**Calculated band gap, ionisation energy and mean nearest-neighbour distance of single layers**

Runs with RPBE in Quantum ESPRESSO give the band gap, ionisation energy and mean nearest-neighbour distance of 6 single layers shown below.

| crystal | band gap (eV) | ionisation energy (eV) | mean nearest-neighbour distance (Å) |
|---|---|---|---|
| WMoSe4 | 1.4 | 5.119 | 2.5554 |
| MoSe2 | 1.4 | 5.230 | 2.5591 |
| InSe | 1.3 | 5.839 | 2.7070 |
| InTe | 1.2 | 5.332 | 2.8881 |
| MoTe2 | 1.0 | 4.788 | 2.7554 |
| WMoTe4 | 1.0 | 4.651 | 2.7575 |

Splitting the table gives a mean band gap of 1.4 eV for the 3 crystals that contain selenium and 1.1 eV for the rest. Across the table, mean nearest-neighbour distances and band gaps mostly move in opposite directions. Compare InTe with MoTe2: the mean nearest-neighbour distance of InTe is larger at 2.8881 Å (against 2.7554 Å), but its band gap of 1.2 eV is larger than the 1.0 eV of MoTe2.